The table below holds the surface energy and maximum atomic spin moment of 6 films with (10-11) faces that contain nickel, obtained from PBEsol calculations performed in the unnamed plane-wave code.

```
crystal,crystal structure,film,surface energy (J/m²),max. spin moment of an atom (μB)
Fe2Ni3(10-11),R-3m,4.3 Å,2.74,2.77
Co2Ni2Cu(10-11),R-3m,8.5 Å,2.68,1.81
Ni(10-11),R-3m,10.5 Å,2.41,0.72
Ni4Pd(10-11),R-3m,4.4 Å,2.37,0.87
FeNi2Pt2(10-11),R-3m,4.6 Å,2.27,2.80
Ni3Au2(10-11),R-3m,9.4 Å,1.51,0.77
```

The largest maximum atomic spin moment belongs to FeNi2Pt2(10-11) (2.80 μB), the smallest to Ni(10-11) (0.72 μB). The surface energy varies without a discernible dependence on the maximum atomic spin moment.